**Density, minimum optical phonon frequency, mean nearest-neighbour distance and maximum zone-centre phonon frequency without LO shift for a set of crystals that contain lanthanum**

Below you will find 9 crystals that contain lanthanum, together with their density, minimum optical phonon frequency, mean nearest-neighbour distance and maximum zone-centre phonon frequency without LO shift. These numbers were calculated using UPET 0.3.1 and PET-MAD-S 1.6.

```
crystal    structure  density (g/cm³)  min. optical phonon at Γ (cm⁻¹)  mean nearest-neighbour distance (Å)  max. phonon at Γ, no LO shift (cm⁻¹)
LaAlO3        I4/mcm            6.580                            -49.0                                2.031                                 773.8
LaCu2Si2      I4/mmm            6.332                             81.3                                2.570                                 367.1
LaAl3Pt         I4mm            6.753                             73.3                                2.624                                 316.2
LaZn2Si2        Imm2            5.876                             60.6                                2.593                                 312.4
La2Se2S        P-6m2            4.467                            -67.0                                2.916                                 305.4
LaYMgOs        F-43m            7.816                             84.6                                3.125                                 251.6
LaCl3         P6_3/m            3.779                             84.5                                2.954                                 247.4
LaPt2GeSn       Pmm2           11.337                            -39.3                                2.723                                 208.3
CaLa2Se4       I-42d            5.657                             68.3                                2.993                                 187.2
```

As a rule, crystals with a higher maximum zone-centre phonon frequency without LO shift have a smaller mean nearest-neighbour distance, though there are exceptions. Not every pair follows this. The mean nearest-neighbour distance of LaYMgOs (3.125 Å) is larger than that of LaPt2GeSn (2.723 Å), even though LaYMgOs has a higher maximum zone-centre phonon frequency without LO shift, 251.6 cm⁻¹ against 208.3 cm⁻¹. The largest mean nearest-neighbour distance in this table is that of LaYMgOs, 3.125 Å, while the smallest is that of LaAlO3, 2.031 Å. When a phonon frequency in this table is negative, it should be read as imaginary. A beginner can take this as a simple rule: an imaginary frequency means the structure is not stable in the form shown.